### Films with (010) faces: calculated ionisation energy, electron affinity and minimum direct gap

The following values of ionisation energy, electron affinity and minimum direct gap for 7 films with (010) faces are calculated, not measured. The calculations used LDA as implemented in VASP. Before these calculations, the structures had been relaxed using r2SCAN.

```
crystal        crystal structure             film  ionisation energy (eV)  electron affinity (eV)  minimum direct gap (eV)
SiGe(010)                     Cm  7.9 Å, H-capped                     4.7                     3.6                     1.06
GeSnN2(010)                 Ima2           11.5 Å                     4.7                     4.0                     1.14
AlGa2As3(010)               Imm2           12.1 Å                     5.3                     4.5                     1.22
Ge2TeSe(010)                  Cm            6.1 Å                     5.3                     4.5                     0.82
CaH2(010)                   Pnma            7.1 Å                     4.7                     1.8                     3.09
RbK2Cl3(010)                Immm           12.7 Å                     6.3                     1.7                     4.66
HgP4(010)                 P2_1/c           15.6 Å                     5.1                     4.7                     0.47
```

The minimum direct gap and the electron affinity tend to move in opposite directions across the table. The tendency does not hold for AlGa2As3(010) and SiGe(010). Although AlGa2As3(010) has a larger electron affinity (4.5 eV, against 3.6 eV for SiGe(010)), its minimum direct gap of 1.22 eV is larger than the 1.06 eV of SiGe(010).